# Calculated values of longitudinal speed of sound, shear modulus and Poisson's ratio for crystals that contain nitrogen

For 14 crystals that contain nitrogen, I calculated the longitudinal speed of sound, shear modulus and Poisson's ratio with MACE-MPA-0+D3(BJ) as implemented in MACE 0.3.16. The results are collected in the following table.

| crystal | structure | longitudinal speed of sound (km/s) | shear modulus (GPa) | Poisson's ratio |
|---|---|---|---|---|
| GaInAsN | Cm | 3.9 | 18.97 | 0.36 |
| Al5GaN6 | P3m1 | 9.3 | 108.54 | 0.25 |
| AlIn7N8 | Cm | 5.6 | 56.31 | 0.31 |
| YScInN3 | Imm2 | 7.3 | 114.97 | 0.24 |
| Ta3NbN4O4 | Cm | 6.1 | 60.15 | 0.36 |
| YSc2Al2N5 | R3m | 9.1 | 133.79 | 0.24 |
| Al5Ga3In2N10 | Pm | 8.1 | 134.99 | 0.26 |
| Al4As2PN | I-4 | 6.8 | 39.54 | 0.34 |
| Al2PN | P3m1 | 8.1 | 44.75 | 0.34 |
| HfGeN2O | Cm | 4.7 | 43.59 | 0.28 |
| TiGeN2O | Cc | 4.7 | 31.29 | 0.18 |
| Sn3N4 | P6_3/m | 5.7 | 36.16 | 0.38 |
| Y2Al2InN5 | R3m | 7.1 | 80.34 | 0.32 |
| BaNa2MgPNO8 | P3 | 5.8 | 39.76 | 0.27 |

- In this set, the shear modulus is highest for Al5Ga3In2N10 and lowest for GaInAsN.
- In general, the longitudinal speed of sound is higher where the shear modulus is higher, though not in every case.
- For AlIn7N8 and Al4As2PN, the trend is reversed: AlIn7N8 has the higher shear modulus of the two (56.31 GPa and 39.54 GPa), but the longitudinal speed of sound of AlIn7N8 (5.6 km/s) is lower than that of Al4As2PN (6.8 km/s).
- The mean shear modulus is 109.70 GPa among the 3 crystals that contain yttrium and 55.82 GPa among the others.